**Calculated maximum atomic spin moment and maximum gap near the Fermi level of magnesium vacancies in crystals that contain oxygen**

Below are the maximum atomic spin moment and maximum gap near the Fermi level of 10 magnesium vacancies in crystals that contain oxygen. All values come from calculations with r2SCAN in GPAW.

| crystal | crystal structure | defect | max. spin moment of an atom (μB) | max. gap near the Fermi level (eV) |
|---|---|---|---|---|
| MgZn2O3 | R3 | Mg vacancy (site 1 of 2), cell of 23 atoms | 0.24 | 2.0 |
| MgAlInO4 | Imma | Mg vacancy, cell of 27 atoms | 0.32 | 2.3 |
| MgZnO2 | R3m | Mg vacancy, cell of 27 atoms | 0.29 | 2.3 |
| Mg2GeO4 | spinel | Mg vacancy, cell of 27 atoms | 0.24 | 3.4 |
| Mg2TiSiO6 | R3 | Mg vacancy (site 2 of 2), cell of 39 atoms | 0.16 | 3.6 |
| Mg2Hf3O8 | P6_3mc | Mg vacancy (4-fold site), cell of 25 atoms | 0.41 | 3.8 |
| MgO2 | Pa-3 | Mg vacancy, cell of 23 atoms | 0.14 | 4.0 |
| Na2MgC2O6 | R-3 | Mg vacancy, cell of 43 atoms | 0.10 | 5.3 |
| MgCO3 | R-3c | Mg vacancy, cell of 39 atoms | 0.12 | 5.6 |
| MgO | rock salt | Mg vacancy, cell of 31 atoms | 0.13 | 5.8 |

At 5.8 eV, the maximum gap near the Fermi level of the Mg vacancy in MgO is the largest in the set. That of the Mg vacancy in MgZn2O3, 2.0 eV, is the smallest. Where the maximum gap near the Fermi level is larger, the maximum atomic spin moment is usually smaller. Compare the Mg vacancy in Mg2Hf3O8 and the Mg vacancy in MgZn2O3. Although the maximum gap near the Fermi level of the Mg vacancy in Mg2Hf3O8 is larger (3.8 eV against 2.0 eV), its maximum atomic spin moment (0.41 μB) is larger than the 0.24 μB of the Mg vacancy in MgZn2O3.